### Crystals of space group R-3m: density and minimum direct gap

This table holds density and minimum direct gap for 6 crystals of space group R-3m, all calculated in SIESTA at the revPBE+D3 level.

\begin{tabular}{lrr}
\hline
crystal & density (g/cm³) & minimum direct gap (eV) \\
\hline
MgI2 & 4.4 & 3.821 \\
MgBr2 & 3.8 & 4.609 \\
GaAlN2 & 5.8 & 2.838 \\
Sb2S3 & 4.6 & 0.253 \\
MgCl2 & 2.3 & 5.605 \\
RbLuSe2 & 5.8 & 2.781 \\
\hline
\end{tabular}

Of all entries, MgCl2 shows the largest minimum direct gap (5.605 eV) and Sb2S3 the smallest (0.253 eV). The table shows minimum direct gap falling as density rises. Crystals with a higher density mostly have a smaller minimum direct gap. GaAlN2 and Sb2S3 break the pattern. Density: 5.8 g/cm³ for GaAlN2, 4.6 g/cm³ for Sb2S3. Minimum direct gap: 2.838 eV for GaAlN2, 0.253 eV for Sb2S3, so the minimum direct gap of GaAlN2 is larger. Minimum direct gap drops steadily along the series MgCl2 5.605 eV, MgBr2 4.609 eV, MgI2 3.821 eV.